Tabulated bulk modulus, density and shear modulus for crystals of four elements

For 11 crystals of four elements, the bulk modulus, density and shear modulus were calculated with MACE-MPA-0 in MACE, and the results are collected in the following table.

```
crystal      structure  bulk modulus (GPa)  density (g/cm³)  shear modulus (GPa)
In2Ag2Te3Se       Fmm2                36.9              5.6                   11
LaYRu4Sb4         C2/m               112.0              8.7                   32
Nb2MoCN2        I4/mmm               270.8              7.9                   81
Ba3SrBiSb         Pmmm                21.8              5.3                   12
Ba2NbCoO6       P4/mmm               114.2              6.2                   59
Hf2TiNbO8           P2               149.2              6.4                   38
Zn3HgTeS3           Cm                48.8              5.4                   19
Hf2Ti2CN            P2               171.2              9.2                   90
MgPt6PbO8         Pm-3               184.0             12.8                   61
Cd4SiGeO8         P2/m               153.6              6.9                   54
TaNbAs3P            Cm               147.2              8.3                   75
```

Crystals with a higher density tend to have a higher bulk modulus as well. An exception is provided by LaYRu4Sb4 and Hf2TiNbO8. The density is higher for LaYRu4Sb4, at 8.7 g/cm³ compared with 6.4 g/cm³, yet the bulk modulus of LaYRu4Sb4 is lower, at 112.0 GPa compared with 149.2 GPa. A similar exception is presented by Hf2Ti2CN relative to Nb2MoCN2. The density of Hf2Ti2CN is higher (9.2 g/cm³ against 7.9 g/cm³), while its bulk modulus is lower, with 171.2 GPa compared with 270.8 GPa. The highest density in the table is found for MgPt6PbO8 (12.8 g/cm³), and the lowest density for Ba3SrBiSb (5.3 g/cm³).